**Formation energy, density and lattice parameter a of crystals of space group Imma that contain oxygen**

For 14 crystals of space group Imma that contain oxygen we computed the formation energy, density and lattice parameter a with LDA in CP2K 2026.2, and the results are collected in the table. We list the mean atomic mass as well, but it is fixed by the formula and not computed in these runs.

```
crystal   formation energy (eV/atom)  density (g/cm³)   a (Å)  mean atomic mass (u)
CdNiO4                         -0.71              4.6  5.1274                    39
InCuSnO4                       -1.36              7.0  6.0138                    52
GaInCdO4                       -1.75              6.9  6.1302                    52
AlCuSnO4                       -1.86              6.0  5.7411                    39
InGaZnO4                       -1.86              6.6  6.0019                    45
Zr2CO                          -2.01              7.3  6.4621                    53
TiHgO3                         -2.18              8.9  5.4859                    59
MgGaInO4                       -2.20              5.6  6.0297                    39
ZnAlInO4                       -2.28              5.9  5.8624                    39
TiZnO3                         -2.63              5.5  5.4107                    32
TiMnO3                         -2.65              5.0  5.3872                    30
MgTiO3                         -3.14              4.0  5.3343                    24
LaYI2O2                        -3.15              6.0  5.6243                    86
YAlO3                          -3.71              5.6  5.1315                    33
```

The largest lattice parameter a belongs to Zr2CO (6.4621 Å), the smallest lattice parameter a to CdNiO4 (5.1274 Å). Most crystals with a larger lattice parameter a also show a higher density, but this holds as a tendency rather than a rule. The tendency does not hold for MgGaInO4 and TiHgO3. The lattice parameter a of MgGaInO4 is larger, 6.0297 Å compared with 5.4859 Å, but its density, 5.6 g/cm³, is lower than that of TiHgO3, 8.9 g/cm³. Averaged over the 5 crystals that contain indium, the lattice parameter a is 6.0076 Å. For the remaining crystals the average is 5.5227 Å.